# Computed density of states near the Fermi level and Fermi velocity for a set of crystals of two elements

Calculations with v2-sregTM in VASP 6.6.1 provided the density of states near the Fermi level and Fermi velocity of 17 crystals of two elements, which are presented in the following table. Structural relaxation was carried out beforehand with a different method, r2SCAN. The mean atomic mass given in the table is not a calculated quantity. It follows directly from the chemical formula.

```
crystal               DOS within 0.2 eV of the Fermi level (states/eV per atom)  mean atomic mass (u)  mean Fermi velocity (×10⁵ m/s)
PdTe (NiAs type)                                                          0.493                 117.0                             5.7
CoN (zinc blende)                                                         0.745                  36.5                             4.8
VPt (Pmma)                                                                1.004                 123.0                             3.2
AlPt3 (Cu3Au type)                                                        0.677                 153.1                             3.8
Cu3Ag (C2/m)                                                              0.295                  74.6                            10.2
Nb3Pd (Cmmm)                                                              0.847                  96.3                             4.5
Ga2Cu (P4/mmm)                                                            0.250                  67.7                            11.2
Nb3Cu (Cmmm)                                                              0.831                  85.6                             4.1
MoP (WC type)                                                             0.401                  63.5                             6.0
In2Ir (antifluorite)                                                      0.497                 140.6                             8.2
TiAl (P4/mmm)                                                             0.869                  37.4                             3.8
NiPt (P4/mmm)                                                             1.052                 126.9                             3.9
TiSe (NiAs type)                                                          0.645                  63.4                             2.4
YO (rock salt)                                                            0.405                  52.5                             8.4
SnTe (CsCl type)                                                          0.696                 123.2                             7.2
Pt3Rh (Cu3Au type)                                                        1.762                 172.0                             3.4
YS (rock salt)                                                            0.455                  60.5                             8.7
```

On the whole, a higher Fermi velocity is accompanied by a lower density of states near the Fermi level. Nb3Pd and TiSe go against this tendency. Nb3Pd has the higher Fermi velocity of the two (4.5 ×10⁵ m/s against 2.4 ×10⁵ m/s). Yet its density of states near the Fermi level is higher: 0.847 states/eV per atom against 0.645 states/eV per atom. Pt3Rh shows the highest density of states near the Fermi level in the set, 1.762 states/eV per atom, while the lowest density of states near the Fermi level, 0.250 states/eV per atom, is found for Ga2Cu.